The table lists transverse speed of sound, volume per atom, Poisson's ratio and estimated Vickers hardness for 9 crystals of space group Imm2 that contain carbon, calculated with PET-OMat-S in UPET.

| crystal | transverse speed of sound (km/s) | volume per atom (Å³) | Poisson's ratio | estimated Vickers hardness (GPa) |
|---|---|---|---|---|
| Ge2Sn5C3 | 2.64 | 20.9 | 0.26 | 6.46 |
| GeSn3C2 | 2.74 | 20.1 | 0.26 | 7.06 |
| GeSn5C4 | 3.09 | 18.5 | 0.23 | 9.24 |
| SiGe8C | 3.14 | 20.8 | 0.22 | 7.39 |
| Si2Ge2SnC | 3.42 | 19.7 | 0.23 | 8.31 |
| Si9C | 5.22 | 18.0 | 0.22 | 10.04 |
| Si3C | 5.39 | 15.1 | 0.24 | 11.71 |
| Si5GeC4 | 5.93 | 12.1 | 0.19 | 19.08 |
| SiC3 | 8.17 | 8.2 | 0.17 | 32.88 |

- In most pairs, the crystal with the higher Poisson's ratio has the lower transverse speed of sound.
- Compare Si3C with SiGe8C. With 0.24, Si3C has a higher Poisson's ratio than SiGe8C (0.22), and still its transverse speed of sound of 5.39 km/s is higher than that of SiGe8C, which is 3.14 km/s.
- Averaged over the 6 crystals that contain silicon, the Poisson's ratio is 0.21, against 0.25 for the rest.